Crystals of space group Fd-3m that contain oxygen: volume per atom, band gap and formation energy

Below are volume per atom, band gap and formation energy of 11 crystals of space group Fd-3m that contain oxygen. None of the values is measured. They were computed in Quantum ESPRESSO with PBE.

```
crystal,volume per atom (Å³),band gap (eV),formation energy (eV/atom)
Co3O4,9.49,0.27,-1.020
Ga2Ge2O7,9.95,0.86,-1.467
Fe3O4,10.59,0.00,-1.298
MnO2,11.22,0.61,-1.642
Hg2Pt2O7,12.42,0.00,-0.406
Hg2Ir2O7,12.46,0.00,-0.579
Hg2Os2O7,12.66,0.00,-0.741
Zr2CO,12.73,0.00,-1.833
In2CO,13.95,0.00,0.102
Cd2Bi2O7,14.49,0.00,-0.863
CsW2O6,15.79,0.00,-2.148
```

The volume per atom and the band gap tend to move in opposite directions. Crystals with a larger volume per atom mostly have a smaller band gap. The trend fails for Ga2Ge2O7 and Co3O4. By volume per atom, Ga2Ge2O7 is ahead: 9.95 Å³ against 9.49 Å³. By band gap, the result is larger for Ga2Ge2O7: 0.86 eV against 0.27 eV. CsW2O6 has the largest volume per atom in the table: 15.79 Å³. Co3O4 has the smallest: 9.49 Å³.

PBE tends to give slightly larger volumes than measured. The densities are correspondingly slightly too low.